**Memo on ionisation energy, surface energy and electron affinity of films that contain calcium**

I ran r2SCAN calculations in the unnamed plane-wave code for 21 films that contain calcium and collected their ionisation energy, surface energy and electron affinity in the table below.

| crystal | crystal structure | film | ionisation energy (eV) | surface energy (J/m²) | electron affinity (eV) |
|---|---|---|---|---|---|
| CaF2(111) | fluorite | 18.8 Å | 8.505 | 0.49 | 0.861 |
| SrCa4O5(010) | C2/m | 6.8 Å | 3.667 | 1.50 | 1.063 |
| CaClF(11-20) | P6_3/mmc | 7.9 Å | 7.347 | 0.58 | 1.187 |
| Ca2PN3(001) | Cmce | 16.8 Å | 4.249 | 1.27 | 1.280 |
| CaSO4(100) | Cmcm | 7.0 Å | 7.806 | 0.34 | 1.336 |
| CaO2(010) | C2/c | 3.5 Å | 5.473 | 1.07 | 1.997 |
| BaSrCa2Sb2O(100) | I4mm | 9.6 Å | 2.574 | 0.88 | 2.054 |
| CaPbH4(100) | Pmn2_1 | 9.0 Å | 3.373 | 0.27 | 2.055 |
| CaZnO2(11-20) | R-3m | 8.0 Å | 4.096 | 1.41 | 2.284 |
| Sr2Ca2BiSbO(100) | I4mm | 4.8 Å | 3.084 | 0.79 | 2.322 |
| CaSnO3(10-11) | R-3 | 18.2 Å | 5.223 | 1.46 | 2.450 |
| SrCaTe2(110) | P4/mmm | 19.4 Å | 4.746 | 0.33 | 2.593 |
| Ca2VN3(001) | C2/c | 11.5 Å | 4.572 | 1.20 | 2.692 |
| CaMoO4(101) | I4_1/a | 4.7 Å | 7.519 | 0.54 | 2.703 |
| CaZnBiF(100) | P4/nmm | 4.2 Å | 3.151 | 0.40 | 2.713 |
| Ca2SnO4(100) | Pbam | 5.7 Å | 5.453 | 1.77 | 3.455 |
| Ca2PtO4(100) | Pbam | 14.3 Å | 4.364 | 2.02 | 3.595 |
| CaMg2Sb2(10-11) | P-3m1 | 17.7 Å | 5.162 | 0.83 | 3.982 |
| CaC2(001) | I4/mmm | 9.5 Å | 6.313 | 0.71 | 4.195 |
| CaCu2O3(100) | Pmmn | 4.1 Å | 4.803 | 0.92 | 4.443 |
| CaRu2O6(11-20) | P-31m | 10.4 Å | 5.346 | 0.89 | 5.077 |

CaF2(111) has the highest ionisation energy in the table, at 8.505 eV, and BaSrCa2Sb2O(100) the lowest ionisation energy, at 2.574 eV. I see no clear relation between surface energy and ionisation energy in this table.

Crystals that contain strontium (4 of them) average 3.518 eV in ionisation energy, while the remaining ones average 5.456 eV. A close match in surface energy does not mean a close match in ionisation energy. BaSrCa2Sb2O(100) (0.88 J/m²) and CaRu2O6(11-20) (0.89 J/m²) show this, with ionisation energies of 2.574 eV and 5.346 eV.